# Table of distance to the site's neighbours and change in volume per atom for point defects in crystals that contain aluminium

Listed are 15 point defects in crystals that contain aluminium with their distance to the site's neighbours and change in volume per atom, as calculated by GFN1-xTB in tblite 0.8.0.

\begin{tabular}{lrrrr}
\hline
crystal & crystal structure & defect & mean distance to neighbours (Å) & change in volume (\%) \\
\hline
AlGaIn2As4 & P3m1 & Zn-doped, cell of 32 atoms & 2.512 & 0.5 \\
GaAlAs2 & P3m1 & Hg-doped, cell of 36 atoms & 2.697 & 1.1 \\
Al4Ga2AsP5 & Cm & Sn-doped, cell of 36 atoms & 2.643 & 0.3 \\
AlGa2As3 & Cm & Si-doped, cell of 24 atoms & 2.369 & 1.1 \\
Al2GaP3 & Cm & 25\% Zn & 2.528 & 0.6 \\
Al3GaP4 & P-43m & Hg-doped, cell of 32 atoms & 2.639 & 0.9 \\
Al2GaInP4 & Pm & Pb-doped, cell of 32 atoms & 2.679 & 1.1 \\
Al2AsP & P3m1 & Se-doped, cell of 48 atoms & 2.520 & 1.8 \\
AlGa2AsP2 & P3m1 & S-doped, cell of 24 atoms & 2.482 & 1.7 \\
AlInP2 & P3m1 & 25\% Zn & 2.537 & 1.9 \\
Al3Ga4SbAs6 & I-4m2 & 8.33\% C & 2.097 & -4.2 \\
AlGa4InAs6 & P3m1 & 16.7\% S & 2.532 & 2.1 \\
Al2Ga3As5 & R3m & 6.67\% Sn & 2.611 & 2.2 \\
AlGa2In3P6 & P31m & Hg-doped, cell of 36 atoms & 2.584 & -0.2 \\
AlP & wurtzite & Sn-doped, cell of 36 atoms & 2.641 & 0.5 \\
\hline
\end{tabular}

Of the crystals listed, Al2Ga3As5 with 6.67% Sn has the largest change in volume per atom, at 2.2 %, and Al3Ga4SbAs6 with 8.33% C the smallest, at −4.2 %. The change in volume per atom and the distance to the site's neighbours do not appear to be related in any clear way here.